The table lists the density of states near the Fermi level and Fermi velocity of 6 crystals of space group P2/m, calculated with r2SCAN in the unnamed code. The crystal structures were relaxed beforehand with PBEsol, a different method from the one used for these values. One column is not a calculated result: the mean atomic mass, which is fixed by the formula.

```
crystal	DOS within 0.2 eV of the Fermi level (states/eV per atom)	mean atomic mass (u)	mean Fermi velocity (×10⁵ m/s)
TiNb2Re	0.975	105	4.2
Nb2VRe	0.741	106	5.1
ErNbMo2	0.885	113	4.4
ZrNb2Re	0.932	116	4.6
TaNb2Re	0.670	138	5.8
ReW3	0.644	184	6.5
```

Of all the crystals listed, ReW3 has the highest Fermi velocity (6.5 ×10⁵ m/s) and TiNb2Re the lowest (4.2 ×10⁵ m/s). On the whole, the Fermi velocity is lower where the density of states near the Fermi level is higher. Against this tendency, ZrNb2Re has a higher density of states near the Fermi level than ErNbMo2 (0.932 states/eV per atom against 0.885 states/eV per atom) and still a higher Fermi velocity (4.6 ×10⁵ m/s against 4.4 ×10⁵ m/s).